This table summarises the band gaps of 9 crystals of space group P3m1. The values are not measured but were calculated with HSE06 in VASP. These calculations start from structures that had already been relaxed with PBE. Of the quantities listed, only the mean atomic mass is independent of the calculations, since it is fixed by the formula.

```
crystal     band gap (eV)  mean atomic mass (u)
AuBiTe2              0.00                165.29
ZnHg2SeS2            0.44                101.61
In2PN                0.00                 68.66
Li2CuBr2Cl           3.61                 45.45
AlIn3N4              1.16                 53.43
Zn3HgO4              0.76                 57.59
SiGe5                0.81                 65.21
MnCdSe2              1.50                 81.32
HfTi3O8              4.97                 37.51
```

In general, the band gap decreases as the mean atomic mass increases, although the correspondence is not strict. MnCdSe2 departs from this trend. Its mean atomic mass is higher than that of Zn3HgO4 (81.32 u against 57.59 u), yet its band gap is larger (1.50 eV against 0.76 eV).